Calculated band gaps of crystals of four elements

The following table gives 9 crystals of four elements together with their band gaps, as obtained from evGW0@r2SCAN calculations run in VASP 6.6.1. Keep in mind that a different method, HSE06, was used to relax the crystal structures before these calculations were done. The mean atomic mass in the table is not a calculated result. It follows directly from the chemical formula.

| crystal | mean atomic mass (u) | band gap (eV) |
|---|---|---|
| Al4InSb4P (I-4) | 74.08 | 1.79 |
| ZrHf2SiC4 (P3m1) | 65.54 | 1.56 |
| Ba2HfTiO6 (P4/mmm) | 59.70 | 3.94 |
| Ba2ZrSnO6 (Fm-3m) | 58.06 | 6.52 |
| La2ScInO6 (P2_1/c) | 53.36 | 5.73 |
| Sr2ZrSnO6 (P4/mmm) | 48.12 | 4.95 |
| SrSc2HfO6 (P4/mmm) | 45.20 | 2.82 |
| Zr2HfTiO8 (C222) | 44.73 | 5.46 |
| AlGa4InN6 (Cmmm) | 42.06 | 1.30 |

We looked for a connection between band gap and mean atomic mass in these data but found none that is clear. Of all the crystals in the table, Ba2ZrSnO6 has the largest band gap, at 6.52 eV, and AlGa4InN6 the smallest band gap, at 1.30 eV. The mean band gap is 4.90 eV for the 6 crystals that contain oxygen and 1.55 eV for all other crystals in the table. A word of caution: calculations like these say nothing about whether every crystal here can be made, and some of them are known only on paper.